## Calculated elastic constant C12 and elastic constant C33 of crystals of space group I4mm

We consider 14 crystals of space group I4mm. Their elastic constant C12 and elastic constant C33 were calculated at the EAM level with LAMMPS and are listed in the table. The mean atomic mass in the table is not a result of the calculations but follows directly from the formula.

```
crystal    C12 (GPa)  mean atomic mass (u)  C33 (GPa)
AlCuAg        103.25                 66.13        147
CoNiCu         64.73                 60.39        208
CoNiPd         95.52                 74.68        191
Fe2Co2Ni      153.95                 57.65        188
CoNi2Pd2       95.33                 77.83        188
Ta2W2Mo       182.49                165.11        372
CoNiPt        138.91                104.24        198
Fe2Co2Pd3     124.32                 78.40        194
Fe2CoPd2      156.25                 76.69        184
CoPdPt        164.21                120.14        276
FeNi3Pt       117.93                 85.40        158
FeCoPd        112.93                 73.73        159
Fe2CoNi2       56.73                 57.60        159
Fe2Co2Ni3      57.37                 57.95        191
```

The elastic constant C12 and the mean atomic mass broadly rise together: a higher elastic constant C12 usually goes with a higher mean atomic mass. Compared with CoNi2Pd2, Fe2Co2Ni has a higher elastic constant C12 (153.95 GPa versus 95.33 GPa) but a mean atomic mass that is lower (57.65 u versus 77.83 u), contrary to the general tendency. Among these crystals, Ta2W2Mo has the highest elastic constant C12, 182.49 GPa, and Fe2CoNi2 the lowest, 56.73 GPa.